The table below lists the distance to the site's neighbours, maximum atomic spin moment, maximum gap near the Fermi level and change in volume per atom of 12 point defects in crystals that contain sulfur, all calculated at the r2SCAN level with the unnamed plane-wave code.

```
crystal	crystal structure	defect	mean distance to neighbours (Å)	max. spin moment of an atom (μB)	max. gap near the Fermi level (eV)	change in volume (%)
MnS	I-4m2	Ga-doped, cell of 32 atoms	2.38	4.13	1.68	-0.2
ZnS	wurtzite	12.5% Cr	2.39	3.44	0.93	1.1
AlGaAg2S4	I-4	Co-doped, cell of 40 atoms	2.24	2.49	0.64	-0.5
SnS	Pnma	Ni-doped, cell of 32 atoms	2.22	1.33	0.53	-0.7
In2CS	P3m1	Ti-doped, +1% biaxial strain in the (0001) plane, cell of 36 atoms	1.94	0.54	0.23	-0.8
Mg2Cd3Se4S	Imm2	As-doped, cell of 30 atoms	2.63	0.42	0.98	0.3
HfSn3S8	R-3m	P-doped, cell of 48 atoms	2.58	0.39	0.65	0.6
In2S3	R-3c	Sb-doped, cell of 40 atoms	2.84	0.32	0.35	2.0
Ga2S3	Cc	Sb-doped, cell of 40 atoms	2.59	0.32	1.22	2.1
Cu2SiS3	Cmc2_1	Cd-doped, cell of 36 atoms	2.53	0.21	0.55	2.5
ZnAg2SnS4	Pmn2_1	Sb-doped, cell of 32 atoms	2.71	0.19	0.32	2.3
CdCu2SiS4	Pmn2_1	Sb-doped, cell of 32 atoms	2.52	0.17	0.82	3.4
```

The change in volume per atom and the maximum atomic spin moment broadly move in opposite directions: where the one is larger, the other is usually smaller. The tendency does not hold for Ga-doped MnS and Ti-doped In2CS. Although the change in volume per atom of Ga-doped MnS is larger (-0.2 % as against -0.8 %), its maximum atomic spin moment of 4.13 μB is larger than the 0.54 μB of Ti-doped In2CS. Of the crystals in the table, Sb-doped CdCu2SiS4 has the largest change in volume per atom, at 3.4 %, and Ti-doped In2CS the smallest, at -0.8 %.